Calculations with r2SCAN+D3(BJ) in GPAW 26.7.0 were performed for 8 crystals that contain sulfur, and the resulting effective hole mass, effective electron mass and band gap are collected in the table below. All calculations were performed on structures previously relaxed with r2SCAN. The mean atomic mass in the table is not a result of the calculations but follows from the formula.

```
crystal     structure  hole mass (mₑ)  electron mass (mₑ)  mean atomic mass (u)  band gap (eV)
Li2S            Pn-3m            2.59                 0.4                 15.31            3.4
Ag2S            Pn-3m            0.63                 0.4                 82.60            1.9
NaAgGeS3         P2_1            1.26                 0.3                 49.95            1.8
GaInCdS4         Ama2            0.72                 0.2                 60.74            1.7
Cu2S            Pn-3m            0.55                 0.2                 53.05            1.7
Cs2S3          Cmc2_1            3.75                 0.7                 72.40            1.7
Ga2CdS4          Ama2            0.61                 0.2                 54.30            1.4
GaIn3Cd2S8         C2            0.56                 0.2                 63.96            1.4
```

- The smallest effective hole mass is obtained for Cu2S, with 0.55 mₑ, and the largest for Cs2S3, with 3.75 mₑ.
- A larger effective electron mass tends to go with a larger effective hole mass in this table.
- This does not hold for Ag2S and NaAgGeS3. The effective electron mass of Ag2S is larger (0.4 mₑ against 0.3 mₑ), but its effective hole mass is smaller (0.63 mₑ against 1.26 mₑ).